**Lattice parameter a and formation energy of crystals of space group P6_3cm, calculated values**

For 16 crystals of space group P6_3cm, the lattice parameter a and formation energy listed here were obtained from calculations with PBE, carried out in VASP. The mean atomic mass is not a result of the calculations. It follows directly from the chemical formula.

| crystal | a (Å) | mean atomic mass (u) | formation energy (eV/atom) |
|---|---|---|---|
| Li8CoS6 | 6.794 | 20.45 | -1.025 |
| Li8CoO6 | 5.530 | 14.03 | -1.719 |
| Y2InFe | 8.111 | 87.12 | -0.131 |
| Sm6Mg2AlFe3 | 8.294 | 95.44 | 0.060 |
| LaAgO3 | 6.865 | 58.96 | -1.766 |
| Mg8Fe3Sn | 7.905 | 40.06 | 0.192 |
| Dy2AlFe | 7.673 | 101.96 | -0.165 |
| Mg2MnCo | 7.577 | 40.62 | 0.174 |
| Li8IrO6 | 5.610 | 22.92 | -1.581 |
| Mg2MnNi | 7.650 | 40.56 | 0.037 |
| Li8CoSe6 | 7.142 | 39.22 | -0.942 |
| YAgO3 | 6.486 | 48.95 | -1.803 |
| ScAgO3 | 6.204 | 40.16 | -1.673 |
| Tb2AlCo | 7.609 | 100.94 | -0.314 |
| Mg2ScNi | 7.914 | 38.06 | -0.181 |
| Sc2ZnNi | 7.335 | 53.50 | -0.340 |

The largest lattice parameter a in the table belongs to Sm6Mg2AlFe3 (8.294 Å). The smallest is that of Li8CoO6 (5.530 Å). Crystals with a larger lattice parameter a tend, on the whole, to have a higher formation energy as well. Compare Mg2ScNi and Mg2MnCo: the lattice parameter a is larger for Mg2ScNi (7.914 Å against 7.577 Å), whereas the formation energy of Mg2ScNi is lower (-0.181 eV/atom against 0.174 eV/atom). This does not follow the tendency. The series ScAgO3 6.204 Å, YAgO3 6.486 Å, LaAgO3 6.865 Å differs in one element only, taken successively down a group, and the lattice parameter a grows with each step. Taking separately the 5 crystals that contain oxygen, one obtains a mean lattice parameter a of 6.139 Å. The remaining crystals give 7.637 Å.